Crystals of three elements: minimum direct gaps

We calculated the minimum direct gaps of 9 crystals of three elements with GLLB-SC, using GPAW 26.7.0. The table shows the results. The crystal structures had been relaxed with r2SCAN before these calculations. The mean atomic mass in the table is not a calculated result but follows directly from the formula.

| crystal | structure | minimum direct gap (eV) | mean atomic mass (u) |
|---|---|---|---|
| HfTi3O8 | Cmmm | 4.1 | 37.51 |
| TaNbO5 | Pmc2_1 | 5.1 | 50.55 |
| YTaO4 | P-4m2 | 5.0 | 55.64 |
| Na2HgO2 | I4/mmm | 4.1 | 55.71 |
| SrBrF | P4/nmm | 8.9 | 62.17 |
| ZnCd3S4 | Pm | 2.5 | 66.36 |
| Mg3ZnTe4 | P-43m | 3.2 | 81.09 |
| Cd6TeSe5 | Cm | 1.0 | 99.74 |
| ZrCoBi | half-Heusler | 2.2 | 119.71 |

As a tendency, the minimum direct gap decreases as the mean atomic mass increases, so crystals with a higher mean atomic mass mostly show a smaller minimum direct gap. SrBrF and HfTi3O8 break the pattern. The mean atomic mass is 62.17 u for SrBrF and 37.51 u for HfTi3O8, yet the minimum direct gap of SrBrF, 8.9 eV, is larger than the 4.1 eV of HfTi3O8. The minimum direct gap of SrBrF, 8.9 eV, is the largest value in the table, and that of Cd6TeSe5, 1.0 eV, is the smallest.